This table lists the density of states near the Fermi level and Fermi velocity of 13 crystals of space group R-3m. The values were calculated with TPSS in VASP. These calculations start from structures that had already been relaxed with PBE. The mean atomic mass is not a calculated result. It follows directly from the chemical formula.

| crystal | mean atomic mass (u) | DOS within 0.2 eV of the Fermi level (states/eV per atom) | mean Fermi velocity (×10⁵ m/s) |
|---|---|---|---|
| NbW | 138 | 1.15 | 4.76 |
| MgCuO2 | 30 | 0.80 | 1.31 |
| TaVSi2 | 72 | 0.80 | 3.55 |
| CoAg3 | 96 | 0.59 | 5.04 |
| GaInAs2 | 84 | 0.57 | 7.46 |
| PbBi | 208 | 0.56 | 11.43 |
| ZnCdTe2 | 108 | 0.44 | 5.19 |
| TaVC2 | 64 | 0.41 | 4.91 |
| ZrTiN2 | 42 | 0.40 | 6.61 |
| AlCu | 45 | 0.33 | 9.42 |
| Al2AsP | 40 | 0.30 | 7.01 |
| HfTaC2 | 96 | 0.28 | 7.47 |
| Al2PN | 25 | 0.20 | 8.02 |

In most cases, a higher density of states near the Fermi level goes with a lower Fermi velocity. Comparing PbBi and Al2AsP shows an exception. The density of states near the Fermi level is higher for PbBi (0.56 states/eV per atom) than for Al2AsP (0.30 states/eV per atom). The Fermi velocity, however, is higher for PbBi (11.43 ×10⁵ m/s) than for Al2AsP (7.01 ×10⁵ m/s). The Fermi velocity ranges from 1.31 ×10⁵ m/s for MgCuO2 to 11.43 ×10⁵ m/s for PbBi. Of the crystals in the table, 3 contain aluminium. Their mean Fermi velocity is 8.15 ×10⁵ m/s. The mean Fermi velocity of all others is 5.77 ×10⁵ m/s.